Calculations with r2SCAN in VASP 6.6.1 give the density of states near the Fermi level and volume per atom of 11 crystals that contain cobalt. The table collects the results.

| crystal | structure | DOS within 0.2 eV of the Fermi level (states/eV per atom) | volume per atom (Å³) |
|---|---|---|---|
| TiInFeCo | F-43m | 0.2 | 13.577 |
| TiNbAl3Co3 | R-3m | 0.5 | 13.308 |
| FeCo3Ni | R3m | 0.8 | 10.977 |
| Al4CoCu | P4/mmm | 0.5 | 15.250 |
| MnCo | WC type | 1.3 | 10.098 |
| ZrHfCo4Si4 | C2/m | 0.4 | 13.159 |
| CoNiGe4 | R-3m | 0.3 | 14.840 |
| RbCo2As2 | I4/mmm | 0.4 | 20.243 |
| HfCoRuSi2 | Cmme | 0.6 | 14.231 |
| TaNbCo6 | P-6m2 | 0.8 | 11.730 |
| CoPd | P4/mmm | 0.8 | 13.154 |

The density of states near the Fermi level spans a range from 0.2 states/eV per atom for TiInFeCo to 1.3 states/eV per atom for MnCo. The volume per atom and the density of states near the Fermi level tend to move in opposite directions. Where the volume per atom is larger, the density of states near the Fermi level is mostly lower. Al4CoCu is an exception. Its volume per atom is larger than that of TiInFeCo (15.250 Å³ against 13.577 Å³). Yet its density of states near the Fermi level, 0.5 states/eV per atom, is higher than that of TiInFeCo, 0.2 states/eV per atom.